# Summary of distance to the site's neighbours and change in volume per atom for phosphorus-doped crystals that contain germanium

Listed below are 10 phosphorus-doped crystals that contain germanium together with their distance to the site's neighbours and change in volume per atom. These values were obtained from GFN1-xTB calculations in tblite 0.8.0.

| crystal | crystal structure | defect | mean distance to neighbours (Å) | change in volume (%) |
|---|---|---|---|---|
| Ti4GeC3 | P-43m | P-doped, cell of 32 atoms | 2.3948 | -1.83 |
| Si5Ge3 | P3m1 | P-doped, −3% biaxial strain in the (0001) plane, cell of 32 atoms | 2.4061 | 0.00 |
| Si6GeSn | P-42m | P-doped, cell of 32 atoms | 2.3905 | -1.33 |
| SiGe7 | P3m1 | P-doped, cell of 32 atoms | 2.5171 | -0.59 |
| SiGe2 | Cmcm | P-doped, cell of 24 atoms | 2.4928 | -0.64 |
| Ge7Sn | P3m1 | P-doped, cell of 32 atoms | 2.4843 | -1.34 |
| Si3Ge2 | C2/m | P-doped, cell of 30 atoms | 2.4204 | -0.98 |
| GeSn | Imm2 | P-doped, cell of 30 atoms | 2.5539 | -0.51 |
| Si7Ge | P-4m2 | P-doped, −3% biaxial strain in the (001) plane, cell of 32 atoms | 2.3818 | -0.41 |
| SiGeSn | P-3m1 | P-doped, cell of 24 atoms | 2.4555 | -0.74 |

The distance to the site's neighbours and the change in volume per atom of these crystals do not appear to be related in any clear way. Of the crystals in the table, P-doped Si5Ge3 has the largest change in volume per atom, at 0.00 %, and P-doped Ti4GeC3 has the smallest, at -1.83 %. Separating the 7 crystals that contain silicon from the rest gives mean changes in volume per atom of -0.67 % and -1.23 %, respectively.